Below are 8 crystals of space group R3m with their band gaps, as calculated in VASP with mBJ. We relaxed the structures with PBEsol first and then ran the calculations on them. Keep in mind that the mean atomic mass is worked out from the formula alone.

| crystal | band gap (eV) | mean atomic mass (u) |
|---|---|---|
| Sc2Ni2SnTe | 0.2 | 76 |
| Li4CuAuSb2 | 0.3 | 66 |
| CuAsS2 | 0.6 | 51 |
| InBN2 | 1.6 | 38 |
| Si4GeC5 | 2.4 | 25 |
| InGaZnO4 | 2.9 | 45 |
| ScAlMgO4 | 4.4 | 23 |
| HfSi3O8 | 7.9 | 33 |

HfSi3O8 comes out with the largest band gap, at 7.9 eV, while Sc2Ni2SnTe has the smallest band gap, at 0.2 eV. On the whole, the band gap and the mean atomic mass move in opposite directions: a larger band gap tends to come with a lower mean atomic mass. The trend breaks for InGaZnO4 and InBN2. InGaZnO4 has a band gap of 2.9 eV and InBN2 one of 1.6 eV, yet the mean atomic mass is 45 u for InGaZnO4 and 38 u for InBN2, so higher for InGaZnO4. The mean band gap is 5.1 eV for the 3 crystals that contain oxygen and 1.0 eV for all other crystals in the table.